**Computed net spin moment per atom, surface energy and density of states near the Fermi level for films with (10-10) faces**

Here we collect the net spin moment per atom, surface energy and density of states near the Fermi level of 10 films with (10-10) faces. Every value was calculated with PBEsol, using Quantum ESPRESSO.

| crystal | crystal structure | film | net moment per atom (μB) | surface energy (J/m²) | DOS within 0.2 eV of the Fermi level (states/eV per atom) |
|---|---|---|---|---|---|
| FePd(10-10) | NiAs type | 7.0 Å | 1.6 | 1.8 | 0.81 |
| VSe(10-10) | NiAs type | 12.7 Å | 1.0 | 0.8 | 1.06 |
| CoRh(10-10) | NiAs type | 6.8 Å | 1.2 | 2.4 | 1.48 |
| NiPd(10-10) | R-3m | 3.8 Å | 0.6 | 2.1 | 1.77 |
| MnCoS2(10-10) | P-3m1 | 8.5 Å | 0.5 | 0.7 | 0.64 |
| CoCu(10-10) | NiAs type | 8.5 Å | 0.8 | 2.1 | 0.92 |
| CoAg(10-10) | NiAs type | 9.2 Å | 0.9 | 1.0 | 1.01 |
| MnNiTe2(10-10) | P-3m1 | 3.5 Å | 1.0 | 0.6 | 0.70 |
| VPtSi(10-10) | P6_3/mmc | 14.6 Å | 0.0 | 1.9 | 0.92 |
| MnSe(10-10) | NiAs type | 6.5 Å | 2.0 | 0.6 | 0.55 |

If you sort the crystals by surface energy, the density of states near the Fermi level generally climbs along with it, if not at every single step. CoCu(10-10) goes against this: its surface energy is higher than that of VSe(10-10) (2.1 J/m² against 0.8 J/m²), yet its density of states near the Fermi level is lower (0.92 states/eV per atom against 1.06 states/eV per atom). The 3 crystals that contain manganese have a mean density of states near the Fermi level of 0.63 states/eV per atom. The others average 1.14 states/eV per atom.